The table below lists the elastic constant C13, elastic constant C33 and bulk modulus of 10 crystals that contain copper, which we calculate with PET-MAD-S 1.6 in UPET 0.3.1. The mean atomic mass in the table is not a result of the calculations but follows from the formula.

```
crystal             mean atomic mass (u)  C13 (GPa)  C33 (GPa)  bulk modulus (GPa)
CuAg2Sn (P3m1)                      99.5         67      128.1               82.59
MgTiCu2Te4 (I-4)                    88.7         46       57.0               50.25
CuGeAsTe (R3m)                      84.7         36      111.3               59.31
TaCu5 (P6_322)                      83.1         89      284.1              161.82
ZrGa2Cu (P4/nmm)                    73.6         77      123.4              101.23
MgCu2GeSe4 (I-42m)                  67.5         50       75.1               59.24
Cu2AgSbS4 (I-42m)                   60.6         59       83.0               68.36
Ti2CuAuSi4 (P-4m2)                  58.6         72      157.0              117.74
Li2AlCuAs2 (R3m)                    42.4         13       41.7               41.63
CuO (wurtzite)                      39.8        154      259.4              158.14
```

The elastic constant C13 is highest for CuO, at 154 GPa, and lowest for Li2AlCuAs2, at 13 GPa. On the whole, the elastic constant C13 rises with the bulk modulus, with some exceptions. Compared with MgTiCu2Te4, CuGeAsTe has a higher bulk modulus, 59.31 GPa against 50.25 GPa, but an elastic constant C13 that is lower, 36 GPa against 46 GPa.